Below are 10 crystals of three elements with their effective electron mass, reflectance at 589 nm and volume per atom. The values come from calculations with rev-vdW-DF2, run in VASP 6.6.1. Note on the mean atomic mass: it is taken from the formula. It was not calculated.

```
crystal	electron mass (mₑ)	mean atomic mass (u)	reflectance at 589 nm (%)	volume per atom (Å³)
Bi2TeSe2 (R-3m)	0.12	140.70	68	30.785
In2Ge2O5 (P-3m1)	0.18	50.54	30	13.642
Lu2Ge2O5 (P-3m1)	0.37	63.91	25	14.068
Sc2Ge2O5 (P-3m1)	0.63	35.02	24	13.089
NbInF8 (Amm2)	0.65	35.97	8	12.743
Zr2PtS6 (P-31m)	1.00	63.32	40	21.642
SnPb5O8 (P-1)	1.17	91.62	23	18.187
PdGeO3 (C2/m)	1.38	45.41	18	12.517
BiFeO3 (P4mm)	1.72	62.56	30	13.364
ScNbF8 (Amm2)	4.52	28.98	8	12.054
```

Crystals with a larger volume per atom mostly have a higher reflectance at 589 nm. The tendency does not hold for SnPb5O8 and BiFeO3. The volume per atom of SnPb5O8 is larger (18.187 Å³, against 13.364 Å³ for BiFeO3). Its reflectance at 589 nm is lower (23 %, against 30 %).